The unnamed code was used to calculate electron affinity and ionisation energy at the r2SCAN level for 10 sheets that contain sulfur, and the table reports the values obtained. The crystal structures were relaxed beforehand with PBE+D3(BJ).

| crystal | form | electron affinity (eV) | ionisation energy (eV) |
|---|---|---|---|
| TiSnS4 | single layer | 6.37 | 6.7 |
| GeSeS | 2 layers | 5.85 | 5.9 |
| MnS2 | turned 180°, S over S | 5.57 | 5.8 |
| SnS2 | 3 layers | 5.34 | 7.0 |
| Hf2Se3S | single layer | 5.05 | 5.9 |
| NiPS3 | 2 layers | 4.89 | 5.6 |
| Sb2TeSeS | 3 layers | 4.71 | 5.4 |
| In2SeS | 2 layers | 4.62 | 6.2 |
| WMoS4 | 3 layers | 4.28 | 5.4 |
| MgTiP2S6 | single layer | 4.25 | 4.7 |

Crystals with a larger electron affinity mostly have a higher ionisation energy as well. MnS2 and In2SeS deviate from this tendency. MnS2 has the larger electron affinity of the two (5.57 eV against 4.62 eV), yet its ionisation energy is lower than that of In2SeS (5.8 eV against 6.2 eV). Of all entries, TiSnS4 has the largest electron affinity, 6.37 eV, and MgTiP2S6 the smallest, 4.25 eV.